### Calculated maximum atomic spin moment and Debye temperature for crystals of two elements

For 7 crystals of two elements we calculated the maximum atomic spin moment and Debye temperature with PBEsol in GPAW 26.7.0, and the table collects the results.

```
crystal,structure,max. spin moment of an atom (μB),elastic Debye temperature (K)
FeN,I4/mmm,2.0,579
ZrCo3,Cu3Au type,1.0,429
HfCo3,Cu3Au type,1.0,387
Fe3Ag,Cu3Au type,2.5,376
MnF2,rutile,4.4,373
MnF2,P4_2/mnm,4.5,370
Fe3Sb,Cu3Au type,2.3,329
```

- Of all the crystals here, FeN has the highest Debye temperature, at 579 K, and Fe3Sb has the lowest, at 329 K.
- If you sort by Debye temperature, the maximum atomic spin moment tends to drop as you go along. It is a tendency, not a strict rule.
- Not every pair fits. For MnF2 (rutile) the Debye temperature is 373 K and for Fe3Sb it is 329 K, so MnF2 (rutile) is ahead there. Its maximum atomic spin moment, however, is larger: 4.4 μB for MnF2 (rutile), 2.3 μB for Fe3Sb.